### Computed minimum direct gap and electron affinity for films that contain gallium

Calculated values of the minimum direct gap and electron affinity are reported for 16 films that contain gallium. SIESTA was used throughout, with vdW-DF-cx as the method. The atomic positions and cell parameters had been optimized with PBEsol before these calculations were performed.

```
crystal	crystal structure	film	minimum direct gap (eV)	electron affinity (eV)
AlGa4P5(11-20)	R3m	5.8 Å	0.51	4.981
GaIn3As4(010)	Cm	10.6 Å	0.84	3.996
Ga3AsPN(010)	Cm	5.5 Å	0.96	4.584
Ga4SbAs3(010)	Cm	10.2 Å	1.13	3.773
GaInSbAs(11-20)	P3m1	8.6 Å	1.16	3.686
GaAgTeSe(010)	Cc	12.9 Å	1.22	4.037
Al2GaInP4(010)	Cm	9.8 Å	1.27	4.375
GaInSb2(11-20)	R3m	4.5 Å	1.43	3.619
Ga3AsP2(100)	Cmc2_1	17.5 Å	1.45	3.728
Ga2BiAs(11-20)	R3m	4.2 Å	1.49	3.494
GaBSbN(11-20)	P3m1	3.4 Å	1.51	3.150
GaN(10-10)	wurtzite	8.3 Å	1.74	3.966
Al2Ga3SbAs4(11-20)	R3m	4.1 Å	1.81	3.531
GaInS3(10-10)	R32	3.7 Å	1.89	4.260
CsGaSe3(010)	P2_1/c	6.4 Å	2.23	1.966
Ga2PN(11-20)	R3m	3.5 Å	2.46	3.120
```

Of all entries, Ga2PN(11-20) shows the largest minimum direct gap (2.46 eV) and AlGa4P5(11-20) the smallest (0.51 eV). A larger minimum direct gap is generally accompanied by a smaller electron affinity, although the trend is not strict. An exception is found for GaInS3(10-10) and GaInSbAs(11-20). The minimum direct gap of GaInS3(10-10) is larger (1.89 eV against 1.16 eV), yet its electron affinity is larger (4.260 eV against 3.686 eV).